Sheets that contain bromine compared by energy above the bulk, band gap and density of states near the Fermi level

Using PBE+D3(BJ) in GPAW, we obtained the energy above the bulk, band gap and density of states near the Fermi level of 13 sheets that contain bromine. The table shows them.

| crystal | form | energy above the bulk (J/m²) | band gap (eV) | DOS within 0.2 eV of the Fermi level (states/eV per atom) |
|---|---|---|---|---|
| VPBr | 4 layers | 0.708 | 0.00 | 0.86 |
| Fe2PBr | single layer | 0.522 | 0.00 | 0.61 |
| ZrHfAs2Br2 | 2 layers | 0.471 | 0.00 | 0.24 |
| TaPtAs2Br2 | single layer | 0.437 | 0.00 | 0.49 |
| ZrPbPBr | single layer | 0.426 | 0.00 | 0.42 |
| AuBiAsBr | single layer | 0.423 | 0.00 | 0.14 |
| ZrTiBr2 | 2 layers | 0.381 | 0.00 | 0.60 |
| Ta3Br8 | single layer | 0.321 | 0.00 | 0.50 |
| Bi2Sb2As3Br3 | 2 layers | 0.296 | 0.00 | 0.24 |
| CuBrCl | 2 layers | 0.275 | 0.00 | 0.77 |
| Y2C2IBr | single layer | 0.265 | 0.00 | 0.28 |
| Y2BBr2N | 2 layers | 0.251 | 0.00 | 0.34 |
| LaBr2 | single layer | 0.243 | 0.00 | 1.48 |

The density of states near the Fermi level does not follow the energy above the bulk in any clear way here. The mean energy above the bulk is 0.552 J/m² among the 3 crystals that contain phosphorus and 0.336 J/m² among the remaining ones. The highest energy above the bulk in the table belongs to VPBr (0.708 J/m²). The lowest energy above the bulk belongs to LaBr2 (0.243 J/m²).